Each of the 8 crystals of space group P4/mmm in the table has its minimum direct gap and mean nearest-neighbour distance from a calculation with r2SCAN, run in the unnamed plane-wave code.

| crystal | minimum direct gap (eV) | mean nearest-neighbour distance (Å) |
|---|---|---|
| Na2Si2O5 | 3.23 | 1.866 |
| KLaHf2O6 | 4.19 | 2.210 |
| SrTiGa2O6 | 0.95 | 2.026 |
| SrCaS2 | 2.85 | 2.941 |
| Sr6SeCN2 | 0.34 | 2.701 |
| Ti2SiPbO6 | 2.03 | 2.091 |
| Sc2AlN3 | 0.50 | 2.121 |
| Ca2GaSbO6 | 2.85 | 2.056 |

Of all entries, KLaHf2O6 shows the largest minimum direct gap and Sr6SeCN2 the smallest minimum direct gap. Sorting by minimum direct gap leaves the mean nearest-neighbour distance without a recognisable pattern. Averaged over the 5 crystals that contain oxygen, the minimum direct gap is 2.65 eV. For the remaining crystals it is 1.23 eV.